### Table of band gaps for crystals of space group P-4m2

Below you find the band gaps of 9 crystals of space group P-4m2. None of these values were measured. They were calculated with HSE06 in the unnamed code. Before these calculations, the structures were relaxed. The method used for that step was r2SCAN. Note the mean atomic mass in the table. It depends only on the formula and is not a calculation result.

```
crystal,band gap (eV),mean atomic mass (u)
TiPt2Mo5,0.0,114.7
ScNbO4,3.3,33.6
MgZnO2,3.7,30.4
LaNbO4,2.8,49.3
YNbO4,3.1,41.0
TiSi3O8,6.0,21.7
InAlN2,2.3,42.5
Zr2CuSb3,0.0,101.9
Ti2Al2Cu2PtRh,0.0,71.8
```

Follow the band gap along ScNbO4 3.3 eV, YNbO4 3.1 eV, LaNbO4 2.8 eV. It decreases each time the changing element moves one row down its group. There is a tendency in the table. Crystals with a larger band gap generally show a lower mean atomic mass. It holds for most crystals, but not necessarily for all. The trend has exceptions, and LaNbO4 and InAlN2 are one example. LaNbO4 has a larger band gap than InAlN2 (2.8 eV versus 2.3 eV). Still, the mean atomic mass of LaNbO4 is higher (49.3 u versus 42.5 u).